## Crystals of space group P-3m1 that contain fluorine: volume per atom and elastic constant C44

For 9 crystals of space group P-3m1 that contain fluorine, we calculated the volume per atom and elastic constant C44 with SevenNet-l3i5 in SevenNet, and the results are listed in the table.

| crystal | volume per atom (Å³) | C44 (GPa) |
|---|---|---|
| Cs4NbPtF12 | 21.9 | 2 |
| Cs4PtIrF12 | 20.1 | 4 |
| Cs4PtRhF12 | 20.1 | 5 |
| Cs4PtRuF12 | 20.1 | 5 |
| BaCa2F6 | 16.1 | 36 |
| Ag8O3F | 15.0 | 32 |
| Dy2CF2 | 15.0 | 50 |
| SrCa2F6 | 14.9 | 40 |
| SrCd2F6 | 14.8 | 36 |

- The elastic constant C44 runs from 2 GPa for Cs4NbPtF12 up to 50 GPa for Dy2CF2.
- In most cases, going to a crystal with a higher elastic constant C44 brings a smaller volume per atom.
- A counterexample is Dy2CF2, which has a higher elastic constant C44 than SrCd2F6 (50 GPa against 36 GPa) and still a volume per atom that is larger (15.0 Å³ against 14.8 Å³).
- Averaged over the 4 crystals that contain caesium, the elastic constant C44 is 4 GPa, compared with 39 GPa for the remaining ones.

Calculations of this kind do not show whether all of these crystals can be made. Some of them exist only on paper.